Calculated orbital moment of the most magnetic element, band gap and maximum atomic spin moment of crystals that contain manganese

This table covers 6 crystals that contain manganese. Its columns give the orbital moment of the most magnetic element, band gap and maximum atomic spin moment, computed with LDA using GPAW. All structures had already been relaxed with PBEsol. The values here were calculated on those structures.

| crystal | orbital moment of the most magnetic element (μB) | band gap (eV) | max. spin moment of an atom (μB) |
|---|---|---|---|
| Mn3Al (Cu3Au type) | 0.0177 | 0.00 | 1.331 |
| CaMn2Bi2 (P-3m1) | 0.0946 | 0.00 | 3.521 |
| SrMnSeO6 (P312) | −0.0110 | 0.38 | 2.546 |
| SrMnF6 (R-3m) | −0.0134 | 1.95 | 2.652 |
| BaSrMn2F12 (R-3m) | −0.0138 | 1.99 | 2.651 |
| BaMnF6 (R-3m) | −0.0139 | 2.01 | 2.652 |

Put the band gap next to the orbital moment of the most magnetic element. Where the band gap is larger, the orbital moment of the most magnetic element is mostly lower. 3 of the crystals contain fluorine. Their average band gap comes to 1.98 eV. The other crystals average 0.13 eV.

One thing to remember: band gaps from LDA are usually smaller than measured ones.